Computed minimum direct gap and lattice parameter a across crystals of space group P2_12_12_1 that contain oxygen

Calculated values of minimum direct gap and lattice parameter a are given for 8 crystals of space group P2_12_12_1 that contain oxygen. The calculations used PBEsol in the unnamed code. Unlike the other columns, the mean atomic mass comes from the formula alone.

```
crystal  minimum direct gap (eV)  a (Å)  mean atomic mass (u)
KSi2BO6                    5.452  4.713                 20.21
Na2GeO2                    2.708  4.982                 30.12
SeO2                       3.315  4.293                 36.99
Na2SnO2                    2.367  5.116                 39.34
HfTiO4                     2.631  5.329                 48.39
Li2PbO2                    1.955  5.268                 50.62
Na2PbO2                    2.336  5.030                 57.04
Rb2PbO2                    2.474  5.792                 82.03
```

Of all the entries, Rb2PbO2 has the largest lattice parameter a, at 5.792 Å. The smallest lattice parameter a, 4.293 Å, is found for SeO2. On the whole, the lattice parameter a rises with the mean atomic mass. Na2PbO2 and HfTiO4 run against this: Na2PbO2 has the higher mean atomic mass (57.04 u against 48.39 u), yet its lattice parameter a is smaller, 5.030 Å against 5.329 Å. Crystals that contain lead (3 in the table) average 5.363 Å in lattice parameter a, and the rest 4.887 Å. Moving one element down its group gives Na2GeO2 4.982 Å, Na2SnO2 5.116 Å, Na2PbO2 5.030 Å, and the lattice parameter a does not change in one direction.